# Table of formation energy and volume per atom for crystals of two elements

For 14 crystals of two elements we computed the formation energy and volume per atom with SevenNet-0 in SevenNet, and the results are collected in the table. The mean atomic mass is not a calculated property here. It is taken straight from the composition given by the formula.

```
crystal             formation energy (eV/atom)  mean atomic mass (u)  volume per atom (Å³)
HfTe2 (CdI2 type)                      -0.8420                   145                  30.4
MgS (P6_3mc)                           -1.4143                    28                  23.1
In2Cu (I4/mcm)                          0.0014                    98                  20.4
NbAg3 (Cu3Au type)                      0.3379                   104                  18.2
IrS2 (rutile)                          -0.3181                    85                  17.6
Nb2W3 (C2/m)                           -0.1518                   147                  16.9
HfPd5 (F-43m)                          -0.4607                   118                  16.5
NbMo3 (P4/mmm)                         -0.1362                    95                  16.4
W3Mo (Fm-3m)                           -0.0251                   162                  16.2
TiRe7 (P2/m)                           -0.1032                   169                  15.1
Ta2C (R-3m)                            -0.6141                   125                  14.1
NiCu5 (C2/m)                            0.0166                    63                  11.5
LiF (CsCl type)                        -2.6515                    13                   8.4
NiH (rock salt)                        -0.0804                    30                   6.4
```

The largest volume per atom belongs to HfTe2 (30.4 Å³), the smallest volume per atom to NiH (6.4 Å³). We looked for a trend between the volume per atom and the mean atomic mass here and found none worth stating. NbMo3 and W3Mo have almost the same volume per atom, 16.4 Å³ and 16.2 Å³, but their mean atomic mass differs clearly, 95 u against 162 u.